# Calculated formation energy, Debye temperature and linear thermal expansion coefficient at 300 K, crystals that contain platinum

Below are formation energy, Debye temperature and linear thermal expansion coefficient at 300 K for 11 crystals that contain platinum. All numbers come from our own PBEsol calculations in VASP 6.6.1.

```
crystal	structure	formation energy (eV/atom)	elastic Debye temperature (K)	linear thermal expansion at 300 K (×10⁻⁶/K)
PdPt3As8	R-3	-0.503	366.9	7.3
Al2CuPt	P2/m	-0.488	355.5	13.3
CdPt	P4/mmm	-0.310	253.5	12.3
LuY3Pt4Sb4	P-43m	-1.220	267.2	9.4
V3Pt	Pm-3n	-0.453	440.0	6.9
PtPb	NiAs type	-0.212	181.7	12.6
K2PtBr4	P4/mmm	-1.234	131.5	46.7
Ti4NiPt3Ge4	P-43m	-0.844	357.1	7.3
VPt	P4/mmm	-0.584	450.2	7.9
NaPt2	cubic Laves	-0.289	309.6	9.5
K2PtCl4	P4/mmm	-1.375	167.3	45.0
```

The Debye temperature is highest for VPt (450.2 K) and lowest for K2PtBr4 (131.5 K). The linear thermal expansion coefficient at 300 K and the Debye temperature tend to move in opposite directions: a larger linear thermal expansion coefficient at 300 K usually comes with a lower Debye temperature. Not every pair follows the pattern. For Al2CuPt and CdPt, the linear thermal expansion coefficients at 300 K are 13.3 ×10⁻⁶/K and 12.3 ×10⁻⁶/K, so Al2CuPt has the larger linear thermal expansion coefficient at 300 K, yet the Debye temperatures are 355.5 K and 253.5 K, and the Debye temperature of Al2CuPt is the higher one.